Listed here are 11 crystals of four elements with their phonon-limited resistivity at 300 K and density of states near the Fermi level, calculated with r2SCAN in the unnamed plane-wave code. The column for mean atomic mass is derived from the formula alone.

```json
[
  {"crystal": "Nb4VC2N3", "structure": "P-6m2", "resistivity from phonons at 300 K (μΩ cm)": 51, "DOS within 0.2 eV of the Fermi level (states/eV per atom)": 0.480, "mean atomic mass (u)": 48.86},
  {"crystal": "Nb3VCN3", "structure": "P3m1", "resistivity from phonons at 300 K (μΩ cm)": 32, "DOS within 0.2 eV of the Fermi level (states/eV per atom)": 0.402, "mean atomic mass (u)": 47.96},
  {"crystal": "ZrHfTa2Si2", "structure": "Fmm2", "resistivity from phonons at 300 K (μΩ cm)": 27, "DOS within 0.2 eV of the Fermi level (states/eV per atom)": 0.515, "mean atomic mass (u)": 114.63},
  {"crystal": "Sr2NiCuSb2", "structure": "P-6m2", "resistivity from phonons at 300 K (μΩ cm)": 26, "DOS within 0.2 eV of the Fermi level (states/eV per atom)": 0.536, "mean atomic mass (u)": 90.17},
  {"crystal": "TaNb2CN2", "structure": "P3m1", "resistivity from phonons at 300 K (μΩ cm)": 23, "DOS within 0.2 eV of the Fermi level (states/eV per atom)": 0.387, "mean atomic mass (u)": 67.80},
  {"crystal": "TaWMo2P4", "structure": "Pmm2", "resistivity from phonons at 300 K (μΩ cm)": 22, "DOS within 0.2 eV of the Fermi level (states/eV per atom)": 0.423, "mean atomic mass (u)": 85.07},
  {"crystal": "VW2CN2", "structure": "Amm2", "resistivity from phonons at 300 K (μΩ cm)": 19, "DOS within 0.2 eV of the Fermi level (states/eV per atom)": 0.349, "mean atomic mass (u)": 76.44},
  {"crystal": "NiPtSiGe", "structure": "Pmn2_1", "resistivity from phonons at 300 K (μΩ cm)": 19, "DOS within 0.2 eV of the Fermi level (states/eV per atom)": 0.276, "mean atomic mass (u)": 88.62},
  {"crystal": "HfTiWSi6", "structure": "P2", "resistivity from phonons at 300 K (μΩ cm)": 17, "DOS within 0.2 eV of the Fermi level (states/eV per atom)": 0.237, "mean atomic mass (u)": 64.30},
  {"crystal": "BaNaNb2O6", "structure": "P4/mmm", "resistivity from phonons at 300 K (μΩ cm)": 17, "DOS within 0.2 eV of the Fermi level (states/eV per atom)": 0.182, "mean atomic mass (u)": 44.21},
  {"crystal": "HfTi2C2N", "structure": "P-3m1", "resistivity from phonons at 300 K (μΩ cm)": 15, "DOS within 0.2 eV of the Fermi level (states/eV per atom)": 0.222, "mean atomic mass (u)": 52.04}
]
```

The density of states near the Fermi level ranges from 0.182 states/eV per atom for BaNaNb2O6 to 0.536 states/eV per atom for Sr2NiCuSb2. The density of states near the Fermi level and the phonon-limited resistivity at 300 K tend to rise together. An exception is Sr2NiCuSb2. Its density of states near the Fermi level is higher than that of Nb4VC2N3 (0.536 states/eV per atom against 0.480 states/eV per atom), but its phonon-limited resistivity at 300 K is lower: 26 μΩ cm against 51 μΩ cm. Some of these crystals exist only on paper. The calculations do not show whether all of them can be made.